The table below lists the density and volume per atom of 10 crystals that contain lithium, calculated with PBE in VASP 6.6.1. The column with the mean atomic mass is derived from the formula and not from any calculation.

| crystal | density (g/cm³) | mean atomic mass (u) | volume per atom (Å³) |
|---|---|---|---|
| Li2B3 (P-3m1) | 1.8 | 9 | 8.32 |
| LiBi2 (P-6m2) | 8.8 | 142 | 26.64 |
| Li3Ge4N (I4/mmm) | 4.2 | 41 | 16.18 |
| Li4TmGe (P-6m2) | 4.1 | 45 | 18.25 |
| Li2Sb3 (P-3m1) | 5.4 | 76 | 23.38 |
| Li2Si3 (P-3m1) | 2.3 | 20 | 14.43 |
| LiY3 (Fm-3m) | 3.8 | 68 | 29.59 |
| LiBiSe2 (R-3m) | 6.3 | 93 | 24.58 |
| Li2O (P6/mmm) | 1.2 | 10 | 14.12 |
| LiF (I4mm) | 2.6 | 13 | 8.31 |

Of all entries, LiY3 shows the largest volume per atom and LiF the smallest, with values of 29.59 Å³ and 8.31 Å³. Crystals with a higher mean atomic mass tend to have a larger volume per atom as well. The trend does not hold for LiBiSe2 and LiY3. Although the mean atomic mass of LiBiSe2 is higher, at 93 u compared with 68 u, its volume per atom is smaller: 24.58 Å³ against 29.59 Å³.